**Comparing band gap, ionisation energy and electron affinity in sheets that contain selenium**

Using GPAW with HSE06@PBE, the band gap, ionisation energy and electron affinity were calculated for 9 sheets that contain selenium. The table below shows what came out. These calculations did not relax the structures themselves. The structures had already been relaxed with PBE+D3(BJ).

| crystal | form | band gap (eV) | ionisation energy (eV) | electron affinity (eV) |
|---|---|---|---|---|
| NbSeSBr2 | 2 layers | 2.125 | 5.471 | 3.35 |
| Ga3In3Te2Se4 | single layer | 2.181 | 5.946 | 3.76 |
| SrSbSe3 | 2 layers | 2.042 | 6.438 | 4.40 |
| Bi2TeSe2 | parallel, Se over Se | 1.442 | 5.949 | 4.51 |
| Re3Te2Se2Br | 2 layers | 1.294 | 6.056 | 4.76 |
| Hf2Se3S | 3 layers | 1.281 | 6.048 | 4.77 |
| Bi2Se2S | single layer | 1.517 | 6.314 | 4.80 |
| Bi4TeSe5 | 2 layers | 0.889 | 5.743 | 4.85 |
| Ta2Se5 | 2 layers | 1.431 | 6.496 | 5.07 |

Among these crystals, the band gap is largest for Ga3In3Te2Se4, where it reaches 2.181 eV. It is smallest for Bi4TeSe5, at 0.889 eV. As a rule, crystals with a larger band gap have a smaller electron affinity, though the rule does not hold in every case. Bi2Se2S does not follow this pattern. Its band gap of 1.517 eV is larger than the 1.294 eV of Re3Te2Se2Br, yet its electron affinity, 4.80 eV, is larger than that of Re3Te2Se2Br (4.76 eV). Taking the mean band gap over the 3 crystals that contain bismuth gives 1.283 eV. For the remaining crystals, the mean is 1.726 eV.